### Results for crystals of space group Pm-3m that contain sulfur: band gaps

Calculations with r2SCAN in VASP gave the band gaps of the 10 crystals of space group Pm-3m that contain sulfur listed here. Before these calculations, the structures had been relaxed with PBEsol. The column for mean atomic mass was derived from the chemical formula, not calculated.

| crystal | mean atomic mass (u) | band gap (eV) |
|---|---|---|
| Sn4SeS3 | 81.2 | 0.000 |
| Ge4SeS3 | 58.2 | 0.000 |
| Zn4S3O | 46.7 | 0.000 |
| Cd4SeS3 | 78.1 | 0.332 |
| Pb4SeS3 | 125.5 | 0.467 |
| Ba3GeS4 | 76.6 | 1.434 |
| Zn4SO3 | 42.7 | 1.479 |
| BaMg3S4 | 42.3 | 1.843 |
| Ca4S3O | 34.1 | 2.651 |
| Li8S3O | 14.0 | 3.567 |

Of the entries, 4 contain selenium. Their mean band gap was 0.200 eV, compared with 1.829 eV for the others. Band gap and mean atomic mass tended to move in opposite directions: where the band gap was larger, the mean atomic mass was mostly lower. One exception was Pb4SeS3: its band gap was larger than that of Ge4SeS3 (0.467 eV against 0.000 eV), yet its mean atomic mass was higher (125.5 u against 58.2 u).